The table below lists the Poisson's ratio and density of 15 crystals that contain arsenic, all calculated with MACE-MPA-0 in MACE.

```json
[
  {"crystal": "FeSiAs", "structure": "half-Heusler", "Poisson's ratio": 0.462, "density (g/cm³)": 6.272},
  {"crystal": "Al2Ga4As5N", "structure": "P3m1", "Poisson's ratio": 0.335, "density (g/cm³)": 4.622},
  {"crystal": "Sc2GaAsN4", "structure": "Pm", "Poisson's ratio": 0.322, "density (g/cm³)": 4.441},
  {"crystal": "Ba3Zn3AsPTeO14", "structure": "P3", "Poisson's ratio": 0.319, "density (g/cm³)": 5.006},
  {"crystal": "In6Sb5As", "structure": "Cm", "Poisson's ratio": 0.318, "density (g/cm³)": 5.424},
  {"crystal": "Al3In2Sb2As3", "structure": "R3m", "Poisson's ratio": 0.315, "density (g/cm³)": 4.617},
  {"crystal": "GaIn4AsP4", "structure": "Imm2", "Poisson's ratio": 0.312, "density (g/cm³)": 4.640},
  {"crystal": "B3SbAsP", "structure": "P3m1", "Poisson's ratio": 0.308, "density (g/cm³)": 4.909},
  {"crystal": "Sc2AsPO8", "structure": "I-4m2", "Poisson's ratio": 0.302, "density (g/cm³)": 3.890},
  {"crystal": "AlGa3InSbAs4", "structure": "Cm", "Poisson's ratio": 0.292, "density (g/cm³)": 4.931},
  {"crystal": "InAsO4", "structure": "Cmmm", "Poisson's ratio": 0.290, "density (g/cm³)": 6.089},
  {"crystal": "Ba2CaAs2", "structure": "Cmc2_1", "Poisson's ratio": 0.289, "density (g/cm³)": 4.200},
  {"crystal": "AlGa5As2P4", "structure": "Cm", "Poisson's ratio": 0.278, "density (g/cm³)": 4.140},
  {"crystal": "K4ZnAsP", "structure": "R3m", "Poisson's ratio": 0.276, "density (g/cm³)": 2.175},
  {"crystal": "Ta3Nb3As2P4", "structure": "Cm", "Poisson's ratio": 0.262, "density (g/cm³)": 9.378}
]
```

The density is highest for Ta3Nb3As2P4, at 9.378 g/cm³, and lowest for K4ZnAsP, at 2.175 g/cm³. For these crystals, the Poisson's ratio and the density appear to vary independently of each other.